Below are density, density of states near the Fermi level and Fermi velocity of 9 crystals of space group I4mm. None of the values is measured. They were computed in GPAW with PBE.

```
crystal  density (g/cm³)  DOS within 0.2 eV of the Fermi level (states/eV per atom)  mean Fermi velocity (×10⁵ m/s)
SnP                 5.49                                                        0.3                            13.1
GeAs                5.83                                                        0.3                            12.9
TaNbMo             11.86                                                        0.9                             5.0
NbVMo               8.44                                                        1.0                             4.3
TiNiCu              7.23                                                        0.5                             3.5
CoCuPt             13.44                                                        0.9                             3.3
AlCoRu              8.06                                                        0.7                             3.0
NiCuRu             10.01                                                        1.3                             2.7
AlRhRu              9.22                                                        1.4                             2.5
```

Sorting by density roughly sorts by density of states near the Fermi level too. The crystals with a higher density mostly show a higher density of states near the Fermi level. CoCuPt goes against this trend. Its density is higher than that of AlRhRu, 13.44 g/cm³ against 9.22 g/cm³. Yet its density of states near the Fermi level is lower, 0.9 states/eV per atom against 1.4 states/eV per atom. CoCuPt has the highest density in the table: 13.44 g/cm³. SnP has the lowest: 5.49 g/cm³.